Formation energy and Young's modulus across crystals that contain lanthanum

We calculated the formation energy and Young's modulus for 11 crystals that contain lanthanum, using MACE-MPA-0 in MACE 0.3.16, and collected the results in the table that follows.

| crystal | structure | formation energy (eV/atom) | Young's modulus (GPa) |
|---|---|---|---|
| La3Lu | Imm2 | 0.0342 | 32.88 |
| Ba3LaBi2 | Immm | −0.7393 | 34.83 |
| LaPb2Bi | P4/mmm | −0.5015 | 38.96 |
| La7Co3 | P6_3mc | −0.1267 | 39.84 |
| LaRuBi2O6 | R3 | −1.7184 | 48.08 |
| LaNbS4 | C2/c | −1.3532 | 57.56 |
| ThLaZn4 | Pmmm | −0.3211 | 72.63 |
| La2TeSO2 | Aem2 | −2.6319 | 81.60 |
| LaTaSiGeO8 | I-4m2 | −2.7329 | 125.74 |
| LaYNb2O8 | C2 | −3.2680 | 126.26 |
| Ba3LaTaAl3O12 | Amm2 | −3.0688 | 207.31 |

If you sort by Young's modulus, the formation energies tend to drop as you go, so a higher Young's modulus mostly goes with a lower formation energy. An exception is La7Co3: its Young's modulus is higher than that of Ba3LaBi2 (39.84 GPa against 34.83 GPa), yet its formation energy is higher (−0.1267 eV/atom against −0.7393 eV/atom). If you run down the column, La3Lu has the highest formation energy at 0.0342 eV/atom, and LaYNb2O8 has the lowest at −3.2680 eV/atom.